**Surface energy and mean nearest-neighbour distance in a set of films with (001) faces**

The table below lists the surface energy and mean nearest-neighbour distance of 15 films with (001) faces, and every value in it was calculated with SevenNet-l3i5 in SevenNet.

| crystal | crystal structure | film | surface energy (J/m²) | mean nearest-neighbour distance (Å) |
|---|---|---|---|---|
| Sn(001) | P6/mmm | 4.9 Å | 0.252 | 3.04 |
| Ti3Sn2Sb2(001) | C2/m | 5.4 Å | 0.531 | 2.76 |
| YAs(001) | rock salt | 11.5 Å | 0.627 | 2.87 |
| SiGeO4(001) | P-42_1m | 5.6 Å | 0.748 | 1.70 |
| CoNiSiGe(001) | P2_1 | 13.8 Å | 0.774 | 2.34 |
| CdAg2(001) | Immm | 4.5 Å | 0.912 | 2.95 |
| TiO2(001) | I4_1/amd | 9.6 Å | 1.019 | 1.95 |
| HfN(001) | rock salt | 11.2 Å | 1.458 | 2.21 |
| NiSi(001) | Pnma | 11.0 Å | 1.688 | 2.29 |
| TiSi2(001) | Cmcm | 9.0 Å | 1.808 | 2.52 |
| Co5Ni(001) | P2/m | 18.0 Å | 1.980 | 2.46 |
| Zr2HfCN2(001) | Immm | 4.9 Å | 1.993 | 2.23 |
| HfNi2Si(001) | Pmma | 12.1 Å | 2.197 | 2.43 |
| Ni2Mo(001) | Immm | 15.2 Å | 2.558 | 2.52 |
| W(001) | bcc | 6.4 Å | 5.681 | 2.68 |

If we sort the table by surface energy, W(001) comes out on top with 5.681 J/m², and Sn(001) sits at the bottom with 0.252 J/m². For these crystals, the mean nearest-neighbour distance varies without any clear link to the surface energy.